### Summary of net spin moment per atom and density of states near the Fermi level in crystals of space group P4/mmm that contain platinum

The table lists the net spin moment per atom and density of states near the Fermi level of 13 crystals of space group P4/mmm that contain platinum, calculated with r2SCAN in VASP. Prior to these calculations, each structure was relaxed using PBEsol. Mean atomic mass is set by the formula alone and is not a calculated quantity.

| crystal | mean atomic mass (u) | net moment per atom (μB) | DOS within 0.2 eV of the Fermi level (states/eV per atom) |
|---|---|---|---|
| Mn6PtRuC2 | 65 | 1.5 | 0.720 |
| Co2PtSi3 | 66 | 0.3 | 0.335 |
| Fe6CoPt | 74 | 2.4 | 0.410 |
| Fe5CoNiPt | 74 | 2.1 | 0.810 |
| Fe6PtGe | 75 | 2.0 | 0.554 |
| FeNi6Pt | 75 | 0.9 | 0.993 |
| CoNi6Pt | 76 | 0.8 | 1.080 |
| Co2Ni5Pt | 76 | 1.0 | 0.962 |
| Fe3Co2Pt | 80 | 2.1 | 0.504 |
| Fe3Pt | 91 | 2.3 | 0.677 |
| NbCo2Pt | 101 | 0.2 | 0.311 |
| Fe2PdPt | 103 | 1.7 | 0.574 |
| CoPtW6 | 170 | 0.2 | 0.754 |

Within this set, mean atomic mass and net spin moment per atom appear unrelated. For the 7 crystals that contain iron, the mean net spin moment per atom is 1.9 μB, compared with 0.7 μB for all other entries. The mean atomic mass of Mn6PtRuC2 is 65 u and that of Co2PtSi3 is 66 u, nearly equal, but the net spin moments per atom differ clearly, 1.5 μB versus 0.3 μB.